Mean nearest-neighbour distance, band gap, effective electron mass and effective hole mass: values for single layers that contain sulfur

The table below gives the mean nearest-neighbour distance, band gap, effective electron mass and effective hole mass of 10 single layers that contain sulfur, all calculated with PBE+D3(BJ) in GPAW.

| crystal | mean nearest-neighbour distance (Å) | band gap (eV) | electron mass (mₑ) | hole mass (mₑ) |
|---|---|---|---|---|
| Sn4TeSe4S3 | 2.6675 | 0.7 | 0.3 | 0.425 |
| In8Se5S3 | 2.5870 | 1.7 | 0.2 | 5.481 |
| ZrHf3Se3S5 | 2.5772 | 0.6 | 0.3 | 0.198 |
| GeSn3Se4S4 | 2.5589 | 0.6 | 0.4 | 0.361 |
| ZrSnS4 | 2.5581 | 0.3 | 0.4 | 0.332 |
| CdSnS2 | 2.5456 | 0.9 | 0.3 | 0.274 |
| TiSn2S6 | 2.5035 | 0.6 | 0.8 | 0.312 |
| Mo4Se5S3 | 2.4526 | 1.6 | 0.7 | 0.643 |
| WMo2Se3S3 | 2.4446 | 1.6 | 0.5 | 0.582 |
| PtS2 | 2.3931 | 1.8 | 0.4 | 1.864 |

Of the crystals listed, PtS2 has the largest band gap, at 1.8 eV, and ZrSnS4 the smallest, at 0.3 eV. Crystals with a larger band gap tend to have a larger effective hole mass as well, although the relation is not strict. Compared with GeSn3Se4S4, CdSnS2 has the larger band gap (0.9 eV against 0.6 eV) and yet the smaller effective hole mass (0.274 mₑ against 0.361 mₑ). ZrHf3Se3S5 and ZrSnS4 also depart from the tendency: ZrHf3Se3S5 has the larger band gap (0.6 eV against 0.3 eV), yet its effective hole mass of 0.198 mₑ is smaller than the 0.332 mₑ of ZrSnS4. The 5 crystals that contain tin have a mean band gap of 0.6 eV, against 1.5 eV for the others.